For 8 crystals of space group C2/m, the table gives the density and volume per atom as calculated with MACE-MPA-0+D3(BJ) in MACE 0.3.16. The mean atomic mass requires no calculation beyond the formula.

| crystal | density (g/cm³) | volume per atom (Å³) | mean atomic mass (u) |
|---|---|---|---|
| Cs2GeSe3 | 4.2 | 37.512 | 95.89 |
| Cs2PbSe3 | 4.9 | 39.955 | 118.32 |
| Sb4Te3S3 | 5.6 | 28.638 | 96.60 |
| Hf3GeO8 | 8.7 | 11.767 | 61.34 |
| CuCl2 | 3.4 | 21.991 | 44.82 |
| Sr2ZrSnO6 | 5.8 | 13.778 | 48.12 |
| Hg6Si2O7 | 8.8 | 17.284 | 91.45 |
| YBr3 | 3.9 | 34.629 | 82.15 |

In most cases, a crystal whose mean atomic mass is higher also has a larger volume per atom. An exception: Hf3GeO8, with a higher mean atomic mass than CuCl2 (61.34 u against 44.82 u), has a volume per atom of 11.767 Å³, which is smaller than the 21.991 Å³ of CuCl2. Highest value of volume per atom: Cs2PbSe3, 39.955 Å³. Lowest value: Hf3GeO8, 11.767 Å³. The 3 crystals that contain oxygen have a mean volume per atom of 14.276 Å³. The others have a mean of 32.545 Å³.